Table of crystals that contain tantalum with elastic constant C13 and Young's modulus

The table below lists the elastic constant C13 and Young's modulus of 8 crystals that contain tantalum, all calculated with PET-MAD-S 1.6 in UPET 0.3.1.

```
crystal,structure,C13 (GPa),Young's modulus (GPa)
Ta2Nb3C5,P-6m2,102,213.5
NaLiTa2O4,P-3m1,41,257.0
TiTa2CN2,P-6m2,125,410.5
TaAs,I4_1md,96,229.5
Ta3WC4,R-3m,211,374.8
TaNb6,I4/mmm,94,34.8
HfTa2MoC4,R3m,179,373.4
Ta2Nb3P5,P-6m2,120,276.6
```

- Looking down the columns, crystals with a higher elastic constant C13 usually also show a higher Young's modulus.
- For Ta2Nb3C5 and NaLiTa2O4, the elastic constant C13 is 102 GPa and 41 GPa, and the Young's modulus is 213.5 GPa and 257.0 GPa. Here the crystal with the higher elastic constant C13 has the lower Young's modulus, against the tendency.
- Of all the entries, NaLiTa2O4 has the lowest elastic constant C13 (41 GPa), while Ta3WC4 has the highest (211 GPa).
- Among the 4 crystals that contain carbon, the mean elastic constant C13 is 154 GPa. The remaining crystals give 88 GPa.